Overview of effective electron mass, volume per atom and band gap in crystals of space group P2/m that contain oxygen

For 11 crystals of space group P2/m that contain oxygen, the table gives the effective electron mass, volume per atom and band gap calculated with r2SCAN in VASP 6.6.1.

```
crystal,electron mass (mₑ),volume per atom (Å³),band gap (eV)
Mg7ZnO8,0.38,9.3,4.7
Mg4ZrSnO8,0.48,11.3,4.3
Zr3SiO8,0.73,11.6,3.2
ZrHf2GeO8,0.57,11.8,3.2
AlInCu2O4,0.57,11.8,1.4
HfCd4SiO8,0.24,12.0,1.7
GaInCu2O4,0.48,12.3,0.9
TlCu7O4,0.18,14.5,0.6
NbVO5,1.43,15.2,1.4
LaScAg2O4,0.70,16.5,2.8
Y4S3O3,0.49,18.7,1.2
```

In most cases, the crystals whose volume per atom is larger have a smaller band gap. Not every pair follows this. For LaScAg2O4, the volume per atom is larger than for GaInCu2O4 (16.5 Å³ against 12.3 Å³), but the band gap is larger (2.8 eV against 0.9 eV). A similar volume per atom does not imply a similar band gap: Zr3SiO8 and AlInCu2O4 have 11.6 Å³ and 11.8 Å³, but 3.2 eV and 1.4 eV.

Calculations of this kind do not show whether all of these crystals can be made, and some of them exist only on paper.